**Table of computed lattice parameter a and density for crystals of space group Im-3m that contain indium**

For 11 crystals of space group Im-3m that contain indium, the table reports the lattice parameter a and density. All entries come from PBE calculations that we run in VASP.

```
crystal	a (Å)	density (g/cm³)
InTe4	7.027	5.984
SrIn4O3	6.883	6.059
ScIn4	6.766	5.407
TaIn4	6.569	7.500
TiIn4	6.530	6.048
In4Ru	6.283	7.504
Al4In	6.261	3.015
Li4In	6.239	1.950
In4Fe	6.200	7.179
In3As	5.967	6.525
InAs3	5.602	6.414
```

The lattice parameter a and the density show no clear relation in this table. In4Ru and Li4In have nearly the same lattice parameter a (6.283 Å and 6.239 Å) but clearly different density (7.504 g/cm³ and 1.950 g/cm³). Of all entries, InTe4 shows the largest lattice parameter a, at 7.027 Å, while InAs3 shows the smallest lattice parameter a, at 5.602 Å.